**Calculated band gaps of crystals of space group Fmm2 that contain phosphorus**

Calculations with r2SCAN in VASP gave the band gaps of 7 crystals of space group Fmm2 that contain phosphorus. The table below shows the results. The crystal structures had been relaxed with PBEsol before these calculations. The column for mean atomic mass is taken from the formula of each crystal. It is not a calculated result.

```
crystal	band gap (eV)	mean atomic mass (u)
Sc2B2SbP3	0.00	40.8
Al2In2As3P	1.46	67.4
Ca12BiSb3P2O3	1.35	55.5
Al2In2AsP3	1.68	56.4
Ga3InSb2P2	0.23	78.7
In2B2SbP3	0.00	58.2
Ca12Bi2Sb3PO3	1.24	64.0
```

No clear link between the band gap and the mean atomic mass appears in these data.